# Crystals that contain silicon: calculated effective electron mass, effective hole mass and minimum direct gap

The table lists the effective electron mass, effective hole mass and minimum direct gap of 7 crystals that contain silicon, calculated at the TASK level with GPAW. All calculations were performed on structures previously relaxed at the HSE06 level. Unlike the other columns, the mean atomic mass is determined by the formula alone and not by the calculations.

```
crystal      structure  electron mass (mₑ)  hole mass (mₑ)  mean atomic mass (u)  minimum direct gap (eV)
CdCuAgSiTe4        I-4                 0.1           0.288                102.79                      1.1
SiGe             P-6m2                 0.3           0.199                 50.36                      1.4
CdSiP2           I-42d                 0.3           0.323                 50.61                      2.1
Au2SiPbS4         I222                 0.8           0.825                 94.68                      2.7
MgCuAgSiS4         I-4                 0.3           0.991                 44.01                      2.9
SrAu2SiS4         I222                 0.4           0.659                 79.74                      3.2
CaAu2SiS4         I222                 0.3           0.665                 73.79                      3.3
```

The minimum direct gap generally follows the effective hole mass, being larger in crystals whose effective hole mass is larger. This tendency is not without exceptions. Although Au2SiPbS4 has the larger effective hole mass (0.825 mₑ against 0.659 mₑ for SrAu2SiS4), its minimum direct gap of 2.7 eV is smaller than that of SrAu2SiS4, 3.2 eV. Averaged over the 4 crystals that contain sulfur, the minimum direct gap is 3.0 eV. The other crystals average 1.5 eV. The largest minimum direct gap in the table, 3.3 eV, belongs to CaAu2SiS4, and the smallest, 1.1 eV, to CdCuAgSiTe4.